The table collects calculated work function and surface energy for 11 films with (110) faces. The method was PBE, and the program GPAW.

```
crystal,crystal structure,film,work function (eV),surface energy (J/m²)
ScHfCo2(110),Heusler,6.7 Å,3.998,1.81
AlCoNi(110),half-Heusler,7.8 Å,4.607,1.43
FeNi(110),P4/mmm,7.1 Å,4.597,2.37
TiTa3(110),Fm-3m,7.0 Å,4.723,2.18
CaGa2C2(110),P2/m,10.2 Å,3.337,-0.12
FeRh(110),CsCl type,17.0 Å,4.759,1.88
CoPt(110),P4/mmm,11.4 Å,5.059,2.14
ZnPt(110),P4/mmm,6.1 Å,4.674,1.50
TiZnNiCu(110),P4mm,4.3 Å,4.222,1.34
W(110),bcc,9.0 Å,4.846,3.26
In(110),fcc,11.8 Å,3.892,0.40
```

The largest work function in the table belongs to CoPt(110), at 5.059 eV, and the smallest to CaGa2C2(110), at 3.337 eV. Crystals with a larger work function mostly have a higher surface energy as well.

An exception is FeRh(110): its work function is larger than that of FeNi(110) (4.759 eV against 4.597 eV), yet its surface energy is lower (1.88 J/m² against 2.37 J/m²). Likewise, AlCoNi(110) and ScHfCo2(110) do not follow the pattern. The work function of AlCoNi(110) is larger than that of ScHfCo2(110) (4.607 eV and 3.998 eV respectively), whereas its surface energy is lower (1.43 J/m² against 1.81 J/m²).